**Calculated density of states near the Fermi level and Fermi velocity for crystals of two elements**

The table below lists the density of states near the Fermi level and Fermi velocity of 19 crystals of two elements, calculated with PBE in CP2K 2026.2. The geometries come from an earlier relaxation with PBEsol. Unlike the other columns, the mean atomic mass was not calculated. It is fixed by the formula of each crystal.

```
crystal   structure  mean atomic mass (u)  DOS within 0.2 eV of the Fermi level (states/eV per atom)  mean Fermi velocity (×10⁵ m/s)
SiGe          I-4m2                  50.4                                                      0.360                          13.404
MgPb           Pmma                 115.8                                                      0.392                          12.545
CuAu3    Cu3Au type                 163.6                                                      0.307                           8.143
WMo            Imma                 139.9                                                      0.514                           7.568
WMo2         I4/mmm                 125.2                                                      0.557                           7.274
W2C       CdI2 type                 126.6                                                      0.477                           6.851
YSi2           R-3m                  48.4                                                      0.423                           5.616
AgW3           Cmmm                 164.8                                                      0.608                           5.405
PtRu2          Immm                 132.4                                                      0.770                           5.109
HfCo      CsCl type                 118.7                                                      0.581                           4.650
HfSi      rock salt                 103.3                                                      0.263                           4.462
HfRh3    Cu3Au type                 121.8                                                      0.834                           4.441
FeCo           Cmmm                  57.4                                                      0.754                           4.106
CuIr         P4/mmm                 127.9                                                      1.488                           3.531
ScCd      CsCl type                  78.7                                                      1.056                           3.349
AuPd3    Cu3Au type                 129.1                                                      1.238                           3.007
Cr2Al        I4/mmm                  43.7                                                      0.856                           2.683
TiRh        WC type                  75.4                                                      1.453                           2.674
ScTe       wurtzite                  86.3                                                      1.694                           1.561
```

Of the crystals in the table, SiGe has the highest Fermi velocity (13.404 ×10⁵ m/s) and ScTe the lowest Fermi velocity (1.561 ×10⁵ m/s). As the density of states near the Fermi level becomes higher, the Fermi velocity mostly becomes lower, with some exceptions. WMo and HfSi go against this tendency. The density of states near the Fermi level is higher for WMo (0.514 states/eV per atom) than for HfSi (0.263 states/eV per atom), whereas the Fermi velocity of WMo, 7.568 ×10⁵ m/s, is higher than that of HfSi, 4.462 ×10⁵ m/s.